## Films that contain zinc, surface energy, electron affinity and band gap

Table of surface energy, electron affinity and band gap, calculated with PBEsol in the unnamed plane-wave code, covering 10 films that contain zinc.

| crystal | crystal structure | film | surface energy (J/m²) | electron affinity (eV) | band gap (eV) |
|---|---|---|---|---|---|
| MgZn4O5(100) | I-4 | 3.6 Å | 1.79 | 4.90 | 1.48 |
| Mg2ZnCdO4(11-20) | P3m1 | 6.6 Å | 1.06 | 4.01 | 1.76 |
| Zn2Cd2TeS3(11-20) | P3m1 | 10.1 Å | 0.17 | 3.99 | 1.17 |
| ZnAlNO(100) | Pca2_1 | 8.2 Å | 1.61 | 3.85 | 1.82 |
| ZnCd3HgTe5(010) | Cm | 6.8 Å | 0.27 | 3.79 | 1.37 |
| ZnCdTe2(010) | Cm | 8.8 Å | 0.28 | 3.63 | 1.61 |
| MgZn2N2(10-11) | P-3m1 | 10.2 Å | 1.07 | 3.58 | 0.25 |
| MgZnTe2(110) | I-42d | 11.1 Å | 0.35 | 3.43 | 2.06 |
| MgZn4Te5(11-20) | R3m | 8.7 Å | 0.32 | 3.38 | 1.94 |
| K2ZnCdBi2(11-20) | P-6m2 | 9.6 Å | 0.36 | 3.23 | 0.63 |

Of all entries, MgZnTe2(110) shows the largest band gap (2.06 eV) and MgZn2N2(10-11) the smallest (0.25 eV). Sorting by band gap does not put the surface energy in any recognisable order.